Computed band gap and shear modulus for a set of crystals that contain aluminium

The band gap and shear modulus shown for these 6 crystals that contain aluminium are calculated values, obtained with PBE in GPAW.

| crystal | structure | band gap (eV) | shear modulus (GPa) |
|---|---|---|---|
| Al3FeCo4 | Im-3m | 0.0 | 85.3 |
| Al3PN2 | Cmc2_1 | 2.5 | 79.6 |
| Al6As5P | P31m | 1.8 | 39.5 |
| Al2AsP | P2_1/m | 0.4 | 38.9 |
| Al3Sb2As | I-4m2 | 0.9 | 31.8 |
| Al2GaInSb2As2 | Pm | 0.0 | 28.1 |

Knowing the shear modulus of a crystal here says little about its band gap. PBE tends to give band gaps that are smaller than the measured values.